Calculations with PBE, run in VASP, gave the density, formation energy and lattice parameter a of 17 crystals of space group Pmmm that contain gallium, which are listed in the table. The volumes from PBE were probably slightly larger than measured ones, which made the densities slightly too low.

| crystal | density (g/cm³) | formation energy (eV/atom) | a (Å) |
|---|---|---|---|
| Ti2AlGa | 5.0 | -0.4390 | 2.82 |
| Ti4Al3Ga | 4.4 | -0.4246 | 2.82 |
| HfVGa4 | 8.5 | -0.1347 | 2.85 |
| Li2Al3Ga | 2.6 | 0.0966 | 2.87 |
| Al3GaCu2 | 4.7 | -0.0114 | 2.91 |
| Cr3GaB4 | 6.3 | -0.3358 | 2.95 |
| Zr4Al3Ga | 5.6 | -0.4633 | 3.05 |
| ZnGaCuSb2 | 6.6 | 0.1832 | 3.08 |
| Sc4AlGaN6 | 4.6 | -1.3986 | 3.11 |
| Sc3GaN4 | 4.8 | -1.3933 | 3.16 |
| ScGa2InN4 | 6.6 | -0.2973 | 3.17 |
| Sc4GaInN6 | 5.4 | -1.1668 | 3.20 |
| Al3GaAu2 | 7.8 | -0.1202 | 3.64 |
| GaCu2Ag3Pd2 | 9.9 | -0.1452 | 3.82 |
| GaNi2Cu2Ag3 | 9.3 | 0.0371 | 3.82 |
| GaFe2Cu2Ag3 | 8.9 | 0.2441 | 3.83 |
| Ga2Co3Ag3 | 9.1 | 0.1548 | 3.91 |

The density and the lattice parameter a mostly rose together: crystals with a higher density generally showed a larger lattice parameter a. HfVGa4 did not follow this tendency. Its density was higher than that of Sc3GaN4 (8.5 g/cm³ against 4.8 g/cm³), yet its lattice parameter a was smaller, at 2.85 Å against 3.16 Å. A mean density of 9.3 g/cm³ was found for the 4 crystals that contain silver, and one of 5.6 g/cm³ for all others. The highest density in the table was found for GaCu2Ag3Pd2 (9.9 g/cm³), the lowest density for Li2Al3Ga (2.6 g/cm³).